In the table, 8 point defects in crystals that contain arsenic are given with their change in volume per atom and distance to the site's neighbours, which were obtained from PBEsol calculations in the unnamed code.

```
crystal,crystal structure,defect,change in volume (%),mean distance to neighbours (Å)
Ga3SbAs2,P3m1,25% Ge,-1.821,2.499
Ge3As4,P31c,"O-doped, cell of 28 atoms",-0.997,1.982
Cd2AsP3,C2,"Ga-doped, cell of 24 atoms",-0.870,2.542
AlGa2InSbAs3,Cm,"Cd-doped, cell of 32 atoms",-0.475,2.615
In8As5N3,I-4m2,"Se-doped, cell of 32 atoms",0.399,2.696
ZnCdSi2As4,I-4,"Hg-doped, cell of 64 atoms",0.702,2.610
Ga2InAs3,Cm,"Se-doped, +0.8% biaxial strain in the (10-10) plane, cell of 24 atoms",1.150,2.596
EuCd2As2,P-3m1,"Ba-doped, cell of 30 atoms",2.001,3.179
```

For Ba-doped EuCd2As2, a change in volume per atom of 2.001 % is calculated, which is the largest in the table. The smallest change in volume per atom is that of Ga3SbAs2 with 25% Ge, -1.821 %. A tendency can be seen for the change in volume per atom to be larger in crystals whose distance to the site's neighbours is larger. Cd-doped AlGa2InSbAs3 and Se-doped Ga2InAs3 go against this. Although the distance to the site's neighbours of Cd-doped AlGa2InSbAs3 (2.615 Å) is larger than that of Se-doped Ga2InAs3 (2.596 Å), a smaller change in volume per atom is obtained for Cd-doped AlGa2InSbAs3: -0.475 % against 1.150 %. Cd-doped AlGa2InSbAs3 and Se-doped Ga2InAs3 have nearly the same distance to the site's neighbours (2.615 Å and 2.596 Å) but clearly different change in volume per atom values (-0.475 % and 1.150 %).